### Computed ionisation energy, surface energy and mean nearest-neighbour distance across films that contain aluminium

We report the ionisation energy, surface energy and mean nearest-neighbour distance of 15 films that contain aluminium. The values were obtained from PBEsol calculations in VASP 6.6.1.

```
crystal	crystal structure	film	ionisation energy (eV)	surface energy (J/m²)	mean nearest-neighbour distance (Å)
Al2O3(001)	C2/m	10.9 Å	6.64	1.7	1.7665
Al3SbAs2(11-20)	P3m1	4.1 Å	5.48	0.6	2.4438
AlAs(001)	Pa-3	10.4 Å	5.37	0.6	2.4152
Al2GaInN4(010)	Cm	4.8 Å	5.33	1.9	1.8753
Al2InP3(010)	Imm2	11.9 Å	5.53	1.0	2.3763
AlGaInAs3(100)	Imm2	4.1 Å	5.18	0.6	2.4390
LiAlO2(11-20)	R-3m	4.2 Å	5.26	2.4	1.8549
GaAlN2(11-20)	R-3m	5.9 Å	4.66	2.5	1.9236
AlInCdO4(11-20)	R3m	8.3 Å	5.93	0.9	1.9694
AlGa4As3P2(11-20)	R3m	7.9 Å	5.19	0.8	2.3768
ScAlO3(11-20)	R3m	9.6 Å	6.29	1.4	1.8743
AlInO3(11-20)	R3m	9.7 Å	5.73	1.4	1.8975
Al3Ga2Sb5(100)	Imm2	4.4 Å	5.02	0.5	2.6141
Al2GaSbAs2(11-20)	P3m1	4.1 Å	5.35	0.5	2.4429
AlBSb2(11-20)	R3m	4.0 Å	5.18	0.5	2.3077
```

- In most cases, the crystals with the higher surface energy have the smaller mean nearest-neighbour distance.
- Al3SbAs2(11-20) and AlBSb2(11-20) run against this tendency. Al3SbAs2(11-20) has the higher surface energy of the two (0.6 J/m² against 0.5 J/m²), yet its mean nearest-neighbour distance is larger (2.4438 Å against 2.3077 Å).
- The mean surface energy is 0.5 J/m² among the 4 crystals that contain antimony and 1.4 J/m² among the others.